**Computed values of band gaps, crystals that contain nitrogen**

For 13 crystals that contain nitrogen, we calculated the band gaps with PBEsol, using GPAW. The results are collected in the following table. For the geometry, we used structures that had already been relaxed with PBE. The mean atomic mass is taken from the formula of each crystal rather than from the calculations.

```
crystal    structure  band gap (eV)  mean atomic mass (u)
AlN         wurtzite            4.0                  20.5
AlGa2N3        P-3m1            1.3                  34.7
Al2Ga4PN5       P3m1            0.0                  36.2
ScAlInN3          Cm            1.8                  38.1
Al4As3N        I-42m            0.6                  43.3
ScInN2            Cm            1.4                  46.9
Al3GaAs3N         Cm            0.5                  48.7
HfSiN2O           Cm            3.1                  50.1
Mn6ZnHgCN       P4mm            0.0                  62.2
HfTaNbN3        I4mm            0.0                  82.4
HfN        NiAs type            0.0                  96.2
HfTa2W4N7       C2/m            0.0                  98.1
WN            I4/mmm            0.0                  98.9
```

The mean atomic mass and the band gap tend to move in opposite directions: where the mean atomic mass is higher, the band gap is usually smaller. An exception: HfSiN2O has a mean atomic mass of 50.1 u and Al2Ga4PN5 one of 36.2 u, so the mean atomic mass of HfSiN2O is higher. Even so, the band gap of HfSiN2O (3.1 eV) is larger than that of Al2Ga4PN5 (0.0 eV).

Measured band gaps are usually larger than those calculated with PBEsol.